**Crystals of space group I-42m compared by density and volume per atom**

In this section we look at 16 crystals of space group I-42m, whose density and volume per atom were calculated with PET-OMat-S in UPET and are given in the table below. The mean atomic mass in the table is not a result of the calculations but follows directly from the formula.

```
crystal,density (g/cm³),mean atomic mass (u),volume per atom (Å³)
K6ZnCdH10,2.1,23.5,18.602
Al4SiSN2,2.6,24.5,15.368
Al2Ga2PN3,4.2,33.3,13.255
Mg2Sc2GaInC4,3.9,37.1,15.622
LaYTi2O6,5.8,42.0,12.078
CoCu2SiS4,4.0,42.8,17.845
Li2Cu2SnS4,3.6,43.1,20.008
Zn2AlAgS4,3.9,49.2,20.905
CdCu2SiS4,4.2,49.5,19.490
ZrZnCu2S4,4.2,51.5,20.219
Al3Co4SiGe4,6.0,52.9,14.752
GaAl3As4,4.0,56.3,23.616
Li2CdSnSe4,4.3,70.1,26.897
CdAg2SiTe4,5.5,108.3,32.420
GaAgHg2Se4,6.6,111.8,28.247
Zr3HfIn6Au6,11.8,145.2,20.466
```

We can see a general tendency here: where the volume per atom is larger, the mean atomic mass is mostly higher as well. The tendency does not hold for K6ZnCdH10 and LaYTi2O6. With a larger volume per atom (18.602 Å³ against 12.078 Å³), K6ZnCdH10 still has a lower mean atomic mass (23.5 u against 42.0 u). The crystals Li2Cu2SnS4 and Al3Co4SiGe4 also go against the tendency. With 20.008 Å³ against 14.752 Å³, Li2Cu2SnS4 has the larger volume per atom of the two, but its mean atomic mass (43.1 u) is lower than the 52.9 u of Al3Co4SiGe4. In the table, CdAg2SiTe4 has the largest volume per atom and LaYTi2O6 the smallest, with values of 32.420 Å³ and 12.078 Å³ respectively.